### Table of minimum direct gap, volume per atom and density for crystals that contain oxygen

We calculate the minimum direct gap, volume per atom and density of 10 crystals that contain oxygen with LDA in SIESTA 5.4.2, and the table below gives the results.

\begin{tabular}{lrrr}
\hline
crystal & minimum direct gap (eV) & volume per atom (Å³) & density (g/cm³) \\
\hline
BaO (NiAs type) & 2.3 & 19.52 & 6.522 \\
AgBiO2 (C2/m) & 1.7 & 17.49 & 8.282 \\
LiZr2BiO6 (Pmm2) & 2.4 & 13.72 & 5.985 \\
KNO3 (Pnma) & 2.6 & 13.45 & 2.496 \\
Sr2TiSnO6 (C2/m) & 3.0 & 12.28 & 5.921 \\
BaTi2PbO6 (P4/mmm) & 1.9 & 12.00 & 7.418 \\
ZrTiO4 (Cmmm) & 2.2 & 11.27 & 4.985 \\
ZnSnO3 (R-3) & 1.5 & 11.18 & 6.896 \\
AlInO3 (R3) & 2.6 & 10.59 & 5.950 \\
Zr2HfTiO8 (Pmm2) & 1.8 & 10.18 & 7.296 \\
\hline
\end{tabular}

As a tendency, the table pairs a higher density with a smaller minimum direct gap. LiZr2BiO6 and ZrTiO4 go against this tendency: LiZr2BiO6 has the higher density (5.985 g/cm³ against 4.985 g/cm³), yet its minimum direct gap is larger, 2.4 eV against 2.2 eV. The tendency fails for BaTi2PbO6 and ZnSnO3 too. Here BaTi2PbO6 reaches the higher density (7.418 g/cm³ against 6.896 g/cm³), and yet the minimum direct gap of BaTi2PbO6 is larger than that of ZnSnO3, at 1.9 eV compared with 1.5 eV. Sr2TiSnO6 has the largest minimum direct gap in the table, 3.0 eV, and ZnSnO3 has the smallest minimum direct gap, 1.5 eV.

Calculations of this kind do not show whether all of these crystals can be made, and some exist only on paper.